**Computed band gap, elastic constant C12 and Young's modulus for crystals of space group R3m**

For 7 crystals of space group R3m, the table lists band gap, elastic constant C12 and Young's modulus. These are calculated values, obtained with r2SCAN in the unnamed code.

| crystal | band gap (eV) | C12 (GPa) | Young's modulus (GPa) |
|---|---|---|---|
| V2MnCoSb2 | 0.36 | 123 | 177.8 |
| HfVMoC2 | 0.00 | 112 | 357.1 |
| Pb4Te3Se | 0.74 | 19 | 52.1 |
| V2MnCoBi2 | 0.46 | 117 | 101.6 |
| ZnSe | 1.90 | 49 | 77.3 |
| GeSe | 0.47 | 28 | 53.4 |
| TaNbMoC2 | 0.00 | 142 | 379.5 |

Split the table into the 3 crystals that contain selenium and the rest, and the mean band gap is 1.04 eV in the first group and 0.21 eV in the second. The table suggests that the Young's modulus tends to be lower in crystals whose band gap is larger, at least as a rule. Take ZnSe and Pb4Te3Se, which do not fit: the band gap of ZnSe is larger (1.90 eV, against 0.74 eV for Pb4Te3Se), whilst its Young's modulus is higher (77.3 GPa, against 52.1 GPa).